## Ionisation energy and minimum direct gap for films with (11-20) faces

For 9 films with (11-20) faces, the ionisation energy and minimum direct gap were calculated in CP2K 2026.2 at the LDA level and are listed in the table. Before these calculations, all structures had been relaxed with HSE06.

| crystal | crystal structure | film | ionisation energy (eV) | minimum direct gap (eV) |
|---|---|---|---|---|
| ZrZnN2(11-20) | P3m1 | 8.2 Å | 4.74 | 2.2 |
| SnPb3O6(11-20) | R-3 | 5.9 Å | 5.52 | 1.4 |
| Al2Ga3SbP4(11-20) | R3m | 3.9 Å | 5.70 | 1.9 |
| Ga4InP5(11-20) | R3m | 3.9 Å | 5.75 | 2.0 |
| Zn2Cd3Te3S2(11-20) | R3m | 4.3 Å | 5.82 | 2.2 |
| Mg2ZnCdO4(11-20) | P3m1 | 6.7 Å | 5.87 | 1.5 |
| Zn3HgS4(11-20) | P3m1 | 5.8 Å | 6.17 | 2.0 |
| Y2ZnNiO6(11-20) | R-3 | 5.4 Å | 6.40 | 0.4 |
| InBiO3(11-20) | R3c | 8.8 Å | 6.45 | 2.4 |

Of all entries, InBiO3(11-20) reaches the highest ionisation energy with 6.45 eV, while ZrZnN2(11-20) stays at 4.74 eV, the lowest value listed. The ionisation energy and the minimum direct gap show no clear relation in this table. Y2ZnNiO6(11-20) and InBiO3(11-20) are almost equal in ionisation energy, 6.40 eV and 6.45 eV, while the minimum direct gap is 0.4 eV for Y2ZnNiO6(11-20) and 2.4 eV for InBiO3(11-20).